Work function, band gap and surface energy of films that contain arsenic

For 15 films that contain arsenic, the work function, band gap and surface energy were calculated with PBEsol in GPAW and are given in the table.

\begin{tabular}{lrrrrr}
\hline
crystal & crystal structure & film & work function (eV) & band gap (eV) & surface energy (J/m²) \\
\hline
Y2Al3As2(001) & C2/m & 21.0 Å & 3.67 & 0.00 & 0.7 \\
KMnFeAs2(110) & Cmme & 7.3 Å & 3.68 & 0.00 & 1.1 \\
LiFeAs(100) & P4/nmm & 3.7 Å & 4.14 & 0.00 & 1.3 \\
MoAs2(100) & I4/mmm & 5.0 Å & 4.28 & 0.00 & 1.1 \\
SrFe2As2(101) & I4/mmm & 11.1 Å & 4.32 & 0.00 & 1.2 \\
NbMoAs2(11-20) & P-6m2 & 9.5 Å & 4.38 & 0.00 & 1.4 \\
MnGaFeAs(001) & P2\_1 & 14.0 Å & 4.49 & 0.00 & 1.6 \\
Cr2SbAs(100) & Pmn2\_1 & 7.3 Å & 4.60 & 0.00 & 1.3 \\
CaCoNiAs2(100) & I-4m2 & 4.0 Å & 4.64 & 0.00 & 1.0 \\
In3Sb2As(11-20) & P-3m1 & 8.2 Å & 4.65 & 0.00 & 0.6 \\
Ga2SbAs(11-20) & R3m & 6.3 Å & 4.80 & 0.00 & 0.6 \\
CoAs2(001) & P2\_1/c & 10.6 Å & 4.85 & 0.00 & 1.2 \\
TaAs2(001) & C2/m & 13.5 Å & 5.02 & 0.00 & 2.1 \\
AlAs(11-20) & NiAs type & 9.4 Å & 5.11 & 0.00 & 0.9 \\
SiGeAs2O(010) & Cc & 9.5 Å & 5.12 & 0.00 & 0.6 \\
\hline
\end{tabular}

The table shows no clear relation between the work function and the surface energy.